# Worked example: volume per atom, formation energy and density of states near the Fermi level of crystals of space group I4mm that contain nitrogen

Using PBE as implemented in VASP 6.6.1, the volume per atom, formation energy and density of states near the Fermi level were calculated for 6 crystals of space group I4mm that contain nitrogen. The results are shown below.

```
crystal,volume per atom (Å³),formation energy (eV/atom),DOS within 0.2 eV of the Fermi level (states/eV per atom)
Zr2V3C2N3,10.53,-0.90,0.7
Zr2Nb3C2N3,11.60,-1.07,0.4
ZrHf2Nb2N5,11.42,-1.47,0.4
Zr2Ta3C2N3,11.57,-1.03,0.3
Hf2NbC2N,11.84,-1.15,0.3
ZrHf3CN3,12.01,-1.61,0.3
```

The volume per atom ranges from 10.53 Å³ for Zr2V3C2N3 up to 12.01 Å³ for ZrHf3CN3. Crystals with a larger volume per atom mostly have a lower density of states near the Fermi level. Not every pair follows this. Although Zr2Nb3C2N3 has a larger volume per atom than Zr2Ta3C2N3 (11.60 Å³ against 11.57 Å³), its density of states near the Fermi level is higher (0.4 states/eV per atom against 0.3 states/eV per atom). The series Zr2V3C2N3 10.53 Å³, Zr2Nb3C2N3 11.60 Å³, Zr2Ta3C2N3 11.57 Å³ shows that the volume per atom need not vary steadily down a group. The 3 crystals that contain hafnium have a mean volume per atom of 11.76 Å³. The others have a mean of 11.23 Å³.